Mean nearest-neighbour distance and density of crystals of space group Cm

For 11 crystals of space group Cm, the mean nearest-neighbour distance and density were calculated at the SevenNet-0 level using SevenNet 0.13.0. The results are collected in the following table.

| crystal | mean nearest-neighbour distance (Å) | density (g/cm³) |
|---|---|---|
| TiSiC2 | 1.937 | 3.5 |
| Ga5InN6 | 1.976 | 6.1 |
| Ga2Cd3GeO8 | 2.002 | 6.3 |
| AlGa2In3N6 | 2.019 | 6.0 |
| In6PN5 | 2.222 | 6.2 |
| TiTa5Si3C3 | 2.262 | 10.7 |
| Al4Ga4P7N | 2.271 | 3.3 |
| Zn4TeSe3 | 2.514 | 5.2 |
| AlIn4BiP4 | 2.544 | 5.0 |
| Ge2TeSe | 2.701 | 5.4 |
| InGe2SbTe5 | 2.847 | 5.8 |

The density is highest for TiTa5Si3C3 and lowest for Al4Ga4P7N, at 10.7 g/cm³ and 3.3 g/cm³ respectively. Knowing the mean nearest-neighbour distance of a crystal in this table says little about its density. Compare TiTa5Si3C3 and Al4Ga4P7N. Their mean nearest-neighbour distances are close (2.262 Å and 2.271 Å), while their densities are not (10.7 g/cm³ and 3.3 g/cm³).